The following table covers 9 films with (0001) faces. It shows their calculated surface energy, density of states near the Fermi level and work function, obtained with PBE in GPAW.

```
crystal,crystal structure,film,surface energy (J/m²),DOS within 0.2 eV of the Fermi level (states/eV per atom),work function (eV)
Co3W(0001),P6_3/mmc,4.1 Å,3.1,1.185,4.948
NiRe3(0001),P6_3/mmc,6.6 Å,3.0,0.986,5.268
Ti(0001),P6/mmm,10.4 Å,2.5,1.391,3.588
VSi2(0001),P6_222,10.6 Å,2.1,0.918,4.149
Fe4CoNi2(0001),R-3m,5.7 Å,2.1,1.037,3.728
NbC(0001),P6_3/mmc,11.1 Å,1.9,0.616,3.684
Mn3Ge(0001),P6_3/mmc,6.3 Å,1.9,1.145,4.517
Ga3Ni2(0001),P-3m1,9.8 Å,1.4,0.369,4.259
Ag3As(0001),P6_3/mmc,9.6 Å,0.6,0.482,4.490
```

- The density of states near the Fermi level is highest for Ti(0001) (1.391 states/eV per atom) and lowest for Ga3Ni2(0001) (0.369 states/eV per atom).
- The surface energy and the density of states near the Fermi level tend to move together. A crystal with a higher surface energy usually has a higher density of states near the Fermi level as well.
- NiRe3(0001) and Mn3Ge(0001) go against this tendency. NiRe3(0001) has the higher surface energy of the two (3.0 J/m² and 1.9 J/m²), but its density of states near the Fermi level of 0.986 states/eV per atom is lower than that of Mn3Ge(0001), which is 1.145 states/eV per atom.